Calculations with PBE in VASP give the work function, surface energy, band gap and mean nearest-neighbour distance of the 10 films with (010) faces that contain antimony collected in the table.

| crystal | crystal structure | film | work function (eV) | surface energy (J/m²) | band gap (eV) | mean nearest-neighbour distance (Å) |
|---|---|---|---|---|---|---|
| Na4VSbAs4(010) | I222 | 10.5 Å | 3.716 | 0.49 | 0.000 | 2.64 |
| GaAlSb2(010) | Cm | 11.2 Å | 4.285 | 0.30 | 0.000 | 2.77 |
| InSb(010) | Pmmn | 15.0 Å | 4.320 | 0.29 | 0.000 | 3.03 |
| InAlSb2(010) | Cm | 5.7 Å | 4.335 | 0.13 | 0.000 | 2.91 |
| GaInSb2(010) | Cm | 5.8 Å | 4.356 | 0.16 | 0.000 | 2.94 |
| TaNbSb2(010) | Imm2 | 7.5 Å | 4.481 | 1.63 | 0.000 | 2.78 |
| GaIn2Sb2As(010) | Imm2 | 13.5 Å | 4.488 | 0.38 | 0.000 | 2.67 |
| CrSb2(010) | Pnnm | 13.8 Å | 4.660 | 0.78 | 0.000 | 2.73 |
| Ge2Sb2Te5(010) | Cm | 9.2 Å | 4.680 | 0.18 | 0.000 | 2.82 |
| BiSb3Te3Se3(010) | Cm | 6.3 Å | 4.722 | 0.35 | 0.000 | 2.72 |

Crystals with a larger mean nearest-neighbour distance mostly have a lower surface energy. The tendency has exceptions. One is TaNbSb2(010), which has a larger mean nearest-neighbour distance than GaIn2Sb2As(010) (2.78 Å against 2.67 Å) but a surface energy of 1.63 J/m², higher than the 0.38 J/m² of GaIn2Sb2As(010). Compare GaAlSb2(010) and TaNbSb2(010). Their mean nearest-neighbour distance is almost equal, at 2.77 Å and 2.78 Å, whereas the surface energy is 0.30 J/m² for the one and 1.63 J/m² for the other. The surface energy ranges from 0.13 J/m² for InAlSb2(010) to 1.63 J/m² for TaNbSb2(010).